# Densities of states near the Fermi level of crystals that contain aluminium

Below are densities of states near the Fermi level for 9 crystals that contain aluminium. The values come from LDA (VWN) calculations run in FLEUR. Structures come from an earlier relaxation with PBE+D3(BJ). Mean atomic masses come from the formulas, not from the calculations.

| crystal | structure | DOS within 0.2 eV of the Fermi level (states/eV per atom) | mean atomic mass (u) |
|---|---|---|---|
| Al2Bi2Te3 | R-3m | 0.277 | 122.1 |
| AlPd4RuI2 | I4/mmm | 0.857 | 100.9 |
| Al2GePbI2 | P3m1 | 0.296 | 97.9 |
| AlAuPI | R3m | 0.366 | 95.5 |
| Al2Te3 | P-3m1 | 0.355 | 87.4 |
| AlAuPBr | R3m | 0.292 | 83.7 |
| Al2Te2Se | R-3m | 0.293 | 77.6 |
| Al2TeSe2 | R3m | 0.212 | 67.9 |
| VAlSe4 | P2/m | 0.476 | 65.6 |

No clear link between density of states near the Fermi level and mean atomic mass appears here. The density of states near the Fermi level ranges from 0.212 states/eV per atom for Al2TeSe2 to 0.857 states/eV per atom for AlPd4RuI2.